Calculated minimum direct gap and mean nearest-neighbour distance for crystals that contain lutetium

This table lists the minimum direct gap and mean nearest-neighbour distance of 6 crystals that contain lutetium, as calculated with PBEsol in GPAW 26.7.0.

| crystal | structure | minimum direct gap (eV) | mean nearest-neighbour distance (Å) |
|---|---|---|---|
| LuF3 | ReO3 type | 6.07 | 2.13 |
| LuTaO4 | C2/c | 4.00 | 1.96 |
| Lu2O3 | C2/m | 3.70 | 2.17 |
| LuBi2IO4 | P4/mmm | 1.84 | 2.41 |
| SrLuCuS3 | Cmcm | 1.39 | 2.48 |
| LuPdSb | half-Heusler | 0.70 | 2.78 |

As a rule, a larger minimum direct gap goes with a smaller mean nearest-neighbour distance in this table, though not in every case. Against the tendency, LuF3 has a larger minimum direct gap than LuTaO4 (6.07 eV against 4.00 eV) and still a mean nearest-neighbour distance that is larger, 2.13 Å against 1.96 Å. Of all entries, LuPdSb has the largest mean nearest-neighbour distance, at 2.78 Å, and LuTaO4 the smallest, at 1.96 Å.